## Notes on change in volume per atom and distance to the site's neighbours of point defects in crystals that contain arsenic

For 9 point defects in crystals that contain arsenic I calculated the change in volume per atom and distance to the site's neighbours with MACE-MPA-0, using MACE. The results are in the table.

<table>
<tr><th>crystal</th><th>crystal structure</th><th>defect</th><th>change in volume (%)</th><th>mean distance to neighbours (Å)</th></tr>
<tr><td>AlIn2As3</td><td>I-4m2</td><td>Si-doped, cell of 30 atoms</td><td>0.1</td><td>2.5153</td></tr>
<tr><td>AlIn3AsP3</td><td>P3m1</td><td>8.33% Si</td><td>0.7</td><td>2.5167</td></tr>
<tr><td>TaNbAsP</td><td>Imm2</td><td>11.1% Ti</td><td>−0.1</td><td>2.5503</td></tr>
<tr><td>Sc2ZrAs2Se2</td><td>Pmmm</td><td>P-doped, cell of 28 atoms</td><td>−0.4</td><td>2.6044</td></tr>
<tr><td>Al6SbAs4P</td><td>C222</td><td>6.25% Te</td><td>0.7</td><td>2.7052</td></tr>
<tr><td>ZnAlAsSe</td><td>R3m</td><td>Br-doped, cell of 28 atoms</td><td>1.1</td><td>2.7450</td></tr>
<tr><td>Ga2CuAsSe2</td><td>I-4m2</td><td>Br-doped, cell of 30 atoms</td><td>1.2</td><td>2.7499</td></tr>
<tr><td>MgSnAsP</td><td>I2_12_12_1</td><td>Te-doped, cell of 32 atoms</td><td>1.1</td><td>2.8432</td></tr>
<tr><td>RbSr3AsSe2</td><td>P4/mmm</td><td>Sn-doped, cell of 28 atoms</td><td>2.1</td><td>3.3690</td></tr>
</table>

As a rule in this table, a larger distance to the site's neighbours goes together with a larger change in volume per atom. One pair that does not fit is P-doped Sc2ZrAs2Se2 (distance to the site's neighbours 2.6044 Å, change in volume per atom −0.4 %) and Si-doped AlIn2As3 (distance to the site's neighbours 2.5153 Å, change in volume per atom 0.1 %). The distance to the site's neighbours of P-doped Sc2ZrAs2Se2 is larger, and still its change in volume per atom is smaller. Taking only the 4 crystals that contain selenium, I get a mean distance to the site's neighbours of 2.8671 Å, against 2.6261 Å for all other entries.